### Formation energy, mean nearest-neighbour distance, density and lattice parameter c of crystals of space group I-42d that contain sulfur

The table below lists 10 crystals of space group I-42d that contain sulfur with their formation energy, mean nearest-neighbour distance, density and lattice parameter c. All values were calculated with PET-OMat-S+D3(BJ) in UPET 0.3.1.

```
crystal,formation energy (eV/atom),mean nearest-neighbour distance (Å),density (g/cm³),c (Å)
LiBS2,-0.94,2.04,2.386,8.0525
AgGaS2,-0.58,2.35,4.725,10.3698
AgBS2,-0.35,2.08,4.826,8.5256
InAgS2,-0.49,2.49,4.913,11.2417
LiInS2,-1.05,2.41,3.485,11.1401
Cd2SeS,-0.62,2.57,5.187,11.9649
SiS2,-0.75,2.14,2.392,8.7205
Cd2TeS,-0.50,2.62,5.394,12.3164
CuBS2,-0.46,2.01,4.189,8.9155
CuInS2,-0.55,2.34,4.816,11.0557
```

On the whole, a larger lattice parameter c tends to come with a larger mean nearest-neighbour distance. An exception: CuBS2 has a lattice parameter c of 8.9155 Å and AgBS2 one of 8.5256 Å, so the lattice parameter c of CuBS2 is larger. Even so, the mean nearest-neighbour distance of CuBS2 (2.01 Å) is smaller than that of AgBS2 (2.08 Å).